This table contains calculated formation energy and transverse speed of sound for 9 crystals of space group Cm. Method: SevenNet-0. Code: SevenNet. Mean atomic mass: computed from the formula, independent of the calculations.

| crystal | mean atomic mass (u) | formation energy (eV/atom) | transverse speed of sound (km/s) |
|---|---|---|---|
| Si3GeSn6 | 86.9 | 0.11 | 1.76 |
| CoNiRu | 72.9 | 0.12 | 2.43 |
| NaYSeS | 55.7 | −1.79 | 2.43 |
| Al2Ga4As3P3 | 54.2 | −0.45 | 2.76 |
| AlGaInP3 | 50.7 | −0.43 | 2.89 |
| Si7Ge3 | 41.4 | −0.01 | 3.41 |
| Ti2Al3Cu | 40.0 | −0.39 | 2.48 |
| Mg2Zn3O5 | 32.5 | −1.94 | 3.09 |
| Sc2SiGeO7 | 27.5 | −2.89 | 3.94 |

A higher mean atomic mass mostly goes with a lower transverse speed of sound in these crystals. An exception is AlGaInP3: its mean atomic mass is higher than that of Ti2Al3Cu (50.7 u against 40.0 u), yet its transverse speed of sound is higher (2.89 km/s against 2.48 km/s). The transverse speed of sound ranges from 1.76 km/s for Si3GeSn6 to 3.94 km/s for Sc2SiGeO7.